Here we look at 16 crystals that contain magnesium. The table shows their minimum direct gaps. We calculated these values with SCAN, using VASP. All structures had been relaxed in advance. That relaxation used PBEsol, a different method. The mean atomic mass was not computed by the program. It is simply worked out from the formula.

| crystal | structure | minimum direct gap (eV) | mean atomic mass (u) |
|---|---|---|---|
| MgWO4 | I4_1/amd | 4.71 | 45.36 |
| MgCdC2O6 | R-3 | 5.21 | 25.67 |
| MgGaInO4 | Imma | 2.79 | 38.98 |
| Mg4Zn3O7 | R-3m | 3.47 | 28.95 |
| MgGeAs2 | Pna2_1 | 1.15 | 61.69 |
| MgZr2PbO6 | P4/mmm | 2.59 | 50.99 |
| Mg2AsI | P3m1 | 2.25 | 62.61 |
| Mg2Zn3O5 | R3m | 1.66 | 32.47 |
| MgZn2Te3 | P3m1 | 1.75 | 89.64 |
| MgCdS2 | P3m1 | 2.49 | 50.21 |
| ScAlMgO4 | R3m | 5.04 | 22.89 |
| MgAlGaO4 | Imma | 4.61 | 26.43 |
| MgPb2Se2S | Immm | 1.36 | 104.78 |
| MgZn3Te4 | Cm | 1.70 | 91.36 |
| MgZnAl4Te8 | F-43m | 1.12 | 87.03 |
| MgHf2O5 | Cmcm | 5.41 | 57.66 |

The minimum direct gap and the mean atomic mass tend to move in opposite directions. Where the minimum direct gap is larger, the mean atomic mass is usually lower. A few crystals may not follow this. Be careful with this trend. For MgHf2O5, the minimum direct gap is 5.41 eV and the mean atomic mass is 57.66 u. For Mg4Zn3O7, the minimum direct gap is 3.47 eV and the mean atomic mass is 28.95 u. Here the larger minimum direct gap comes with a mean atomic mass that is higher.